### Computed band gaps of crystals that contain germanium

Computed values of the band gaps are given for 7 crystals that contain germanium. We used r2SCANh within VASP 6.6.1. We used structures relaxed previously with rev-vdW-DF2. We list the mean atomic mass for reference. It derives from the formula, not from the calculations.

```
crystal,structure,mean atomic mass (u),band gap (eV)
ScGe2SbTe5,P3m1,105.55,0.71
CrGeTe3,R-3,101.49,0.79
GeSb2Se4,R3m,90.29,0.46
Ge4Te2SeS,P1,82.09,1.10
Ge4Te2SeS,Cm,82.09,0.96
ScGe2SbSe5,P3m1,78.54,1.16
ScGe2SbS5,P3m1,52.48,1.21
```

At 1.21 eV, ScGe2SbS5 shows the largest band gap of the set. GeSb2Se4 shows the smallest, with 0.46 eV. We observe an inverse trend between the mean atomic mass and the band gap. Exceptions may occur. An exception appears for ScGe2SbTe5 and GeSb2Se4. Their mean atomic masses are 105.55 u and 90.29 u, so the mean atomic mass of ScGe2SbTe5 is higher. Their band gaps are 0.71 eV and 0.46 eV, so the band gap of ScGe2SbTe5 is larger. For the 3 crystals that contain sulfur, the band gap averages 1.09 eV. For the others, it averages 0.78 eV. The band gap decreases monotonically in ScGe2SbS5 1.21 eV, ScGe2SbSe5 1.16 eV, ScGe2SbTe5 0.71 eV, where one element goes down its group.